# Properties of crystals of space group Cc: Poisson's ratio and Young's modulus

Calculations with PET-OMat-S, performed in UPET, provide the Poisson's ratio and Young's modulus of the 9 crystals of space group Cc shown below.

```
crystal,Poisson's ratio,Young's modulus (GPa)
Si3GeC2,0.192,269.42
Li2VO3,0.199,190.50
WSnO5,0.220,138.91
AlInBSb3,0.268,74.59
NbGaBi,0.293,107.71
NbAlBi,0.300,102.98
ZnCdHgTe3,0.312,41.03
CdAg2SnTe3S,0.348,34.23
In2AuSb3,0.453,11.20
```

At 0.453, In2AuSb3 has the highest Poisson's ratio in the table, and Si3GeC2, at 0.192, has the lowest. A higher Young's modulus tends to go with a lower Poisson's ratio, although the relation is not strict. Compared with AlInBSb3, NbGaBi has a higher Young's modulus (107.71 GPa versus 74.59 GPa) but a higher Poisson's ratio (0.293 versus 0.268), contrary to the general pattern.